**Calculated density of states near the Fermi level and Fermi velocity: crystals that contain zirconium**

Calculated density of states near the Fermi level and Fermi velocity are given here for 8 crystals that contain zirconium. The method is optB86b-vdW, and the program is VASP 6.6.1.

```
crystal    structure  DOS within 0.2 eV of the Fermi level (states/eV per atom)  mean Fermi velocity (×10⁵ m/s)
ZrTe     zinc blende                                                        1.7                           2.392
ZrTa           P-3m1                                                        1.5                           2.895
ZrN          WC type                                                        0.8                           3.118
ZrVC2           R-3m                                                        0.5                           3.909
ZrN        rock salt                                                        0.3                          10.201
ZrTaC2          R-3m                                                        0.3                           7.129
ZrTaC2        P4/mmm                                                        0.3                           7.358
ZrTiC2          R-3m                                                        0.2                           5.382
```

At 10.201 ×10⁵ m/s, ZrN (rock salt) has the highest Fermi velocity in the table. At the other end stands ZrTe, with 2.392 ×10⁵ m/s. Crystals with a higher Fermi velocity mostly have a lower density of states near the Fermi level. The rule has exceptions. One exception is ZrN (rock salt). Its Fermi velocity of 10.201 ×10⁵ m/s exceeds the 5.382 ×10⁵ m/s of ZrTiC2. Its density of states near the Fermi level, 0.3 states/eV per atom, is nevertheless higher than the 0.2 states/eV per atom of ZrTiC2.